**A comparison of change in volume per atom, distance to the site's neighbours and maximum gap near the Fermi level for point defects in crystals that contain germanium**

In the following table I have gathered the change in volume per atom, distance to the site's neighbours and maximum gap near the Fermi level of 12 point defects in crystals that contain germanium, which were obtained from PBE calculations carried out in the unnamed plane-wave code.

```
crystal      crystal structure                      defect  change in volume (%)  mean distance to neighbours (Å)  max. gap near the Fermi level (eV)
Ge4Te3S                     Cm  Cl-doped, cell of 32 atoms                   0.3                             2.87                               0.390
Si9Ge5                     R3m                     3.7% Sb                   1.4                             2.63                               0.405
SiGe               zinc blende  Sb-doped, cell of 32 atoms                   1.3                             2.60                               0.523
Si4Ge5Sn                 I-4m2  Al-doped, cell of 30 atoms                   0.7                             2.49                               0.223
Si2Ge                       Cm                     3.12% P                  -0.4                             2.39                               0.437
Y2Ge2O7                  Fd-3m  Bi-doped, cell of 44 atoms                   3.7                             2.20                               1.388
In4SiGe3O14               R-3m  Sn-doped, cell of 44 atoms                   2.2                             2.08                               1.047
Zn2GeSnO6                   R3  Sb-doped, cell of 40 atoms                   3.3                             2.03                               0.873
Si3Ge3N8                    Pm  Sb-doped, cell of 28 atoms                   4.0                             2.03                               1.951
SiGeSn2O8                 Cmm2  Ga-doped, cell of 48 atoms                  -1.0                             2.01                               1.378
In2Ge2O7                 Fd-3m  Sb-doped, cell of 44 atoms                   3.2                             2.00                               0.820
Si3GeO8                   Cmmm  Al-doped, cell of 48 atoms                  -0.4                             1.89                               3.738
```

Crystals with a larger distance to the site's neighbours tend to have a smaller maximum gap near the Fermi level, although this is a general tendency and not a strict rule. An example that breaks the trend is Bi-doped Y2Ge2O7, whose distance to the site's neighbours of 2.20 Å is larger than the 2.00 Å of Sb-doped In2Ge2O7, but whose maximum gap near the Fermi level of 1.388 eV is larger than the 0.820 eV of Sb-doped In2Ge2O7. Likewise, when Si9Ge5 with 3.7% Sb is compared with Al-doped Si4Ge5Sn, the distance to the site's neighbours is larger for Si9Ge5 with 3.7% Sb (2.63 Å rather than 2.49 Å), and yet its maximum gap near the Fermi level is larger (0.405 eV rather than 0.223 eV). The two ends of the range of maximum gap near the Fermi level are Al-doped Si3GeO8, with the largest maximum gap near the Fermi level of 3.738 eV, and Al-doped Si4Ge5Sn, with the smallest maximum gap near the Fermi level of 0.223 eV. Among the 6 crystals that contain oxygen, the maximum gap near the Fermi level averages 1.541 eV, whereas the other crystals average 0.655 eV.